Listed are 13 crystals that contain vanadium. For each, elastic constant C11 and bulk modulus were calculated with MACE-MPA-0, using MACE 0.3.16.

| crystal | structure | C11 (GPa) | bulk modulus (GPa) |
|---|---|---|---|
| HfTaVC2 | R3m | 400.9 | 220.74 |
| TiVO4 | P-42_1m | 234.7 | 193.08 |
| VRu3 | Cu3Au type | 361.8 | 262.46 |
| TaV6N7 | R-3 | 314.5 | 222.29 |
| ZrV4N5 | R-3m | 332.4 | 243.54 |
| TiVFe2 | P4/mmm | 247.0 | 159.69 |
| TiVMo2N4 | P3m1 | 582.5 | 369.19 |
| VMoAs2 | P-6m2 | 204.4 | 140.94 |
| ZrHfV2N4 | P4/mmm | 384.2 | 234.41 |
| VCo2Si6 | P-3m1 | 229.7 | 133.79 |
| Nb4VSi | P4/mcc | 184.8 | 152.42 |
| ZrVMoN3 | I4mm | 440.5 | 261.30 |
| VIr | P4/mmm | 475.6 | 262.00 |

The highest elastic constant C11 in the table is that of TiVMo2N4 (582.5 GPa), the lowest that of Nb4VSi (184.8 GPa). Crystals with a higher bulk modulus tend to have a higher elastic constant C11. ZrV4N5 departs from the tendency relative to HfTaVC2: bulk modulus 243.54 GPa against 220.74 GPa, elastic constant C11 332.4 GPa against 400.9 GPa. Its elastic constant C11 is thus lower although its bulk modulus is higher. For the 5 entries that contain nitrogen, the mean elastic constant C11 is 410.8 GPa. It is 292.4 GPa for all other entries.